## Computed formation energy and mean nearest-neighbour distance of selected crystals that contain rhodium

For 18 crystals that contain rhodium, the table reports the formation energy and mean nearest-neighbour distance, computed at the vdW-DF-C09 level in SIESTA.

| crystal | structure | formation energy (eV/atom) | mean nearest-neighbour distance (Å) |
|---|---|---|---|
| TiRh | CsCl type | -0.7570 | 2.6665 |
| RhW | CsCl type | 0.3901 | 2.6915 |
| Al3RhIr2 | P4/mmm | -0.9825 | 2.5927 |
| RhO2 | rutile | -1.0503 | 1.9453 |
| Pt2RhTe6 | C2/m | -0.2826 | 2.6888 |
| InRh | CsCl type | -0.3892 | 2.7821 |
| RhW | WC type | -0.0757 | 2.7266 |
| Al6CuPt3Rh2 | Cmmm | -0.8426 | 2.6301 |
| Al3Ni2Rh | P4/mmm | -0.7840 | 2.5143 |
| CaRh2O6 | P-31m | -1.4381 | 1.9914 |
| Al3NiPtRh | P3m1 | -0.8384 | 2.5420 |
| Al8CoRh2IrRu4 | Cmmm | -0.7770 | 2.5608 |
| MgRh | CsCl type | -0.4067 | 2.6829 |
| Al3Cu2Rh | P4/mmm | -0.4775 | 2.5785 |
| Al2Rh | P4/mmm | -0.6283 | 2.5503 |
| Nb3AlRhMo3 | Pmm2 | -0.1570 | 2.5826 |
| VRh3 | Cu3Au type | -0.4003 | 2.6629 |
| Al8CoCuRh2Ru4 | Cmmm | -0.6995 | 2.5449 |

RhW (CsCl type) shows the highest formation energy in the set, 0.3901 eV/atom, while CaRh2O6 shows the lowest, -1.4381 eV/atom. Across the table, the formation energy mostly rises with the mean nearest-neighbour distance, though not in every case. Al3RhIr2 and Al8CoCuRh2Ru4 run against the tendency: with a mean nearest-neighbour distance of 2.5927 Å against 2.5449 Å, Al3RhIr2 has the larger mean nearest-neighbour distance, whereas its formation energy, -0.9825 eV/atom against -0.6995 eV/atom, is lower. Another exception is found for Al6CuPt3Rh2 and Al2Rh. Of the two, Al6CuPt3Rh2 has the larger mean nearest-neighbour distance, at 2.6301 Å against 2.5503 Å, while its formation energy (-0.8426 eV/atom) is lower than that of Al2Rh (-0.6283 eV/atom).